Net spin moments per atom of crystals that contain tin, calculated values

I computed the net spin moments per atom for 8 crystals that contain tin with PBEsol, using PySCF, and collect the results in the following table. The column of mean atomic mass needs no calculation, since the formula determines it.

```
crystal	structure	mean atomic mass (u)	net moment per atom (μB)
ErAuSn	half-Heusler	161.0	1.00
EuSnSb2	P3m1	128.5	1.75
VSn2	P6_422	96.1	0.21
EuSnN2	P3m1	74.7	1.69
VCo2Sn	Heusler	71.9	0.75
TiVCo4Sn2	P4/mmm	71.5	0.62
Mn3Sn	P6_3/mmc	70.9	1.29
Eu2TiSnO6	P4/mmm	56.6	1.39
```

I looked for a connection between the net spin moment per atom and the mean atomic mass but see none that is clear. The 3 crystals that contain vanadium have a mean net spin moment per atom of 0.53 μB. For the others the mean is 1.42 μB. I find the largest net spin moment per atom for EuSnSb2 (1.75 μB) and the smallest for VSn2 (0.21 μB).